### Computed density and volume per atom for a set of crystals that contain boron

Unnamed-code calculations at the PBE level supplied the density and volume per atom of the 9 crystals that contain boron collected here. One column stands apart: the mean atomic mass follows from the composition, not from the calculations.

| crystal | structure | density (g/cm³) | mean atomic mass (u) | volume per atom (Å³) |
|---|---|---|---|---|
| LuRh3B2 | P6/mmm | 10.691 | 84.22 | 13.08 |
| ScBSb2 | Cm | 5.852 | 74.82 | 21.23 |
| GaB5As6 | Cm | 5.176 | 47.78 | 15.33 |
| Sc3BN4 | R-3m | 4.199 | 25.21 | 9.97 |
| Al4GaBN6 | Cm | 3.759 | 22.71 | 10.03 |
| AlB3N4 | P6_3mc | 3.386 | 14.43 | 7.08 |
| Al2BN3 | Cm | 3.287 | 17.80 | 8.99 |
| AlBP2 | R3m | 2.557 | 24.93 | 16.19 |
| Al5BP6 | P31m | 2.400 | 27.63 | 19.12 |

Across the table, volumes per atom run from 7.08 Å³ for AlB3N4 to 21.23 Å³ for ScBSb2. Where the mean atomic mass is higher, the volume per atom is usually larger too. One pair that goes against it is LuRh3B2 and Al5BP6. Although LuRh3B2 has the higher mean atomic mass, 84.22 u compared with 27.63 u, its volume per atom of 13.08 Å³ is smaller than the 19.12 Å³ of Al5BP6.

With PBE, crystals usually come out slightly too large, so their densities are slightly too low.